Computed Poisson's ratio, elastic constant C11 and elastic constant C44 for crystals that contain barium

For 12 crystals that contain barium, the Poisson's ratio, elastic constant C11 and elastic constant C44 were calculated with SevenNet-l3i5+D3(BJ) using SevenNet 0.13.0, and the results are collected below.

```
crystal       structure  Poisson's ratio  C11 (GPa)  C44 (GPa)
BaSrSO              R3m             0.27      89.93      40.66
Ba3Ta2O8           R-3m             0.34      90.66      20.38
Ba2SrNb2O8         R-3m             0.41      92.81       4.09
BaHgAsF          P4/nmm             0.33      96.95      16.77
BaGaBH2O3        P6_3/m             0.35     105.03      30.21
Ba2HfTiSe6        Fm-3m             0.33     122.22      16.96
BaGaBCl2O3       P6_3/m             0.31     142.71       7.65
Ba2TiPbO6         Fm-3m             0.26     245.24      80.79
Ba2SnPbO6         Fm-3m             0.26     245.83      70.71
Ba2Zr2Ti3O12        R-3             0.29     248.20      56.03
Ba2ZrSnO6        P4/mmm             0.24     289.39      85.82
BaCaHf2O6        P4/mmm             0.27     341.36      65.01
```

Crystals with a higher Poisson's ratio tend to have a lower elastic constant C44. Exceptions exist. One is BaGaBH2O3, whose Poisson's ratio of 0.35 is higher than the 0.31 of BaGaBCl2O3, while its elastic constant C44 of 30.21 GPa is higher than the 7.65 GPa of BaGaBCl2O3. Ba2SrNb2O8 has the highest Poisson's ratio (0.41) and Ba2ZrSnO6 the lowest Poisson's ratio (0.24).